**Calculated density of states near the Fermi level and work function of films that contain selenium**

The following table holds calculated values. It gives the density of states near the Fermi level and work function for 10 films that contain selenium. The calculations used LDA in SIESTA. All structures had already been relaxed with PBEsol. This is a different method from the one used for the values.

| crystal | crystal structure | film | DOS within 0.2 eV of the Fermi level (states/eV per atom) | work function (eV) |
|---|---|---|---|---|
| Pt2Te3Se(10-10) | – | 14 Å, Se at the surface | 0.41 | 5.53 |
| InAgSeS(11-20) | R3m | 5.8 Å | 0.49 | 4.92 |
| Pd3PtTe2Se2(10-10) | – | 7 Å, Se at the surface | 0.66 | 5.43 |
| Pd7Se2(010) | P2_1/c | 8.0 Å | 0.68 | 5.24 |
| Nb4GaSe8(001) | F-43m | 5.2 Å | 0.73 | 4.98 |
| Fe3Te4Se2(010) | – | 9 Å, Se at the surface | 0.88 | 5.05 |
| TlNi2Se2(101) | I4/mmm | 7.3 Å | 0.96 | 4.91 |
| Fe3TeSe2(10-10) | – | 10 Å, Te at the surface | 1.22 | 4.65 |
| Fe3Se2S(10-10) | – | 10 Å, S at the surface | 1.27 | 5.23 |
| Ti9Se2(010) | Pbam | 7.7 Å | 1.51 | 3.62 |

Crystals with a higher density of states near the Fermi level mostly have a smaller work function. Fe3Se2S(10-10) and InAgSeS(11-20) form an exception. Fe3Se2S(10-10) has the higher density of states near the Fermi level of the two, with 1.27 states/eV per atom against 0.49 states/eV per atom. Its work function, however, is larger, with 5.23 eV against 4.92 eV.